Electron affinity, band gap and ionisation energy of films with (100) faces

The table below lists the electron affinity, band gap and ionisation energy of 7 films with (100) faces, all calculated with optB86b-vdW in VASP. Before these calculations, the crystal structures were relaxed with r2SCAN.

| crystal | crystal structure | film | electron affinity (eV) | band gap (eV) | ionisation energy (eV) |
|---|---|---|---|---|---|
| Si3Ge(100) | Pmn2_1 | 7.8 Å, H-capped | 3.237 | 1.72 | 5.0 |
| SnPb2Se3(100) | I4/mmm | 4.3 Å | 3.590 | 1.29 | 4.9 |
| BaZn2P2(100) | I4/mmm | 7.9 Å | 3.591 | 0.37 | 4.0 |
| Si3GeSn2(100) | Imm2 | 8.2 Å, H-capped | 3.897 | 0.64 | 4.5 |
| B3Sb2As(100) | Imm2 | 3.6 Å | 4.236 | 0.92 | 5.2 |
| AlInP2(100) | P-4m2 | 14.0 Å | 4.422 | 1.00 | 5.4 |
| Cd3SeS2(100) | Imm2 | 10.4 Å | 4.575 | 1.39 | 6.0 |

The table spans electron affinity values from 3.237 eV for Si3Ge(100) up to 4.575 eV for Cd3SeS2(100). In most cases, the crystals with a higher ionisation energy also show a larger electron affinity. Exceptions exist. For Si3Ge(100), the ionisation energy is 5.0 eV and the electron affinity 3.237 eV, for BaZn2P2(100) they are 4.0 eV and 3.591 eV, so the ionisation energy of Si3Ge(100) is higher while its electron affinity is smaller.